## Crystals of space group F-43m that contain nitrogen and their calculated lattice parameter a and formation energy

These 11 crystals of space group F-43m that contain nitrogen are listed with their lattice parameter a and formation energy, which we calculated with PET-OMAD-S in UPET. Unlike the other columns, the mean atomic mass is fixed by the formula rather than calculated.

| crystal | a (Å) | formation energy (eV/atom) | mean atomic mass (u) |
|---|---|---|---|
| Al2AsN | 10.1354 | -0.53 | 35.72 |
| ZrSn5N8 | 9.0561 | -0.21 | 56.92 |
| TiSn5N8 | 8.9495 | -0.16 | 53.82 |
| Zr5SiN8 | 8.8835 | -1.49 | 42.59 |
| Hf5GeN8 | 8.8778 | -1.48 | 76.94 |
| SiGe5N8 | 8.1458 | -0.28 | 35.95 |
| Si5PbN8 | 8.0579 | -0.70 | 32.83 |
| HfSi5N8 | 8.0118 | -1.11 | 30.78 |
| TiSi5N8 | 7.8877 | -1.14 | 21.45 |
| Si5GeN8 | 7.8184 | -1.03 | 23.22 |
| Si5CN8 | 7.5709 | -0.73 | 18.89 |

As the mean atomic mass goes up, the lattice parameter a mostly goes up with it. Hf5GeN8 breaks this: its mean atomic mass is higher than that of Al2AsN, 76.94 u against 35.72 u, yet its lattice parameter a is smaller, 8.8778 Å against 10.1354 Å.

Looking at lattice parameter a, the range runs from 7.5709 Å for Si5CN8 up to 10.1354 Å for Al2AsN. For the 7 crystals that contain silicon, the mean lattice parameter a comes to 8.0537 Å. The others average 9.2547 Å.